The table below lists the calculated work function and mean nearest-neighbour distance of 14 films with (110) faces. All values were obtained with PBE in VASP.

| crystal | crystal structure | film | work function (eV) | mean nearest-neighbour distance (Å) |
|---|---|---|---|---|
| TiC(110) | rock salt | 6.1 Å | 3.656 | 2.032 |
| HfC(110) | rock salt | 8.2 Å | 3.764 | 2.249 |
| Hf2NiRu(110) | P4/mmm | 6.8 Å | 4.127 | 2.696 |
| HfTaNb2Tc4(110) | – | 9 Å, Hf at the surface | 4.448 | 2.683 |
| WMo(110) | P4/mmm | 4.5 Å | 4.472 | 2.578 |
| Nb(110) | bcc | 14.0 Å | 4.519 | 2.806 |
| Mo(110) | bcc | 13.4 Å | 4.527 | 2.680 |
| MnPtSb(110) | half-Heusler | 6.6 Å | 4.528 | 2.638 |
| Al2NiCu2Ag(110) | P4mm | 6.4 Å | 4.567 | 2.519 |
| CdTe(110) | rock salt | 10.7 Å | 4.723 | 2.958 |
| MnCo3(110) | Pmmm | 6.1 Å | 4.728 | 2.435 |
| W(110) | bcc | 9.0 Å | 4.844 | 2.695 |
| PdSe2(110) | Pa-3 | 8.8 Å | 4.894 | 2.451 |
| MoSO(110) | half-Heusler | 7.8 Å | 4.991 | 2.070 |

In this table, the work function and the mean nearest-neighbour distance show no clear relation to each other. The largest mean nearest-neighbour distance in the table belongs to CdTe(110), at 2.958 Å, and the smallest to TiC(110), at 2.032 Å.